The table lists the net spin moment per atom and mean nearest-neighbour distance of 11 crystals of space group R-3m, calculated with PBEsol in VASP.

```
crystal,net moment per atom (μB),mean nearest-neighbour distance (Å)
FeS,0.0,2.380
Mg2Mn3AlS8,0.5,2.346
Mn4AgO8,0.8,1.947
Mn3PtN,0.0,2.058
Ca3Gd2Mg3,2.0,3.247
Fe3Co3O8,0.4,1.885
CeMg4Ag2Pt,0.1,2.731
CoCuW4,0.2,2.426
KGdTe2,1.8,3.190
Li3Ni3TeO8,0.3,1.986
DyZnPO,1.2,2.303
```

Fe3Co3O8 sits at the bottom of the mean nearest-neighbour distance range with 1.885 Å, and Ca3Gd2Mg3 at the top with 3.247 Å. The table shows no clear relation between net spin moment per atom and mean nearest-neighbour distance.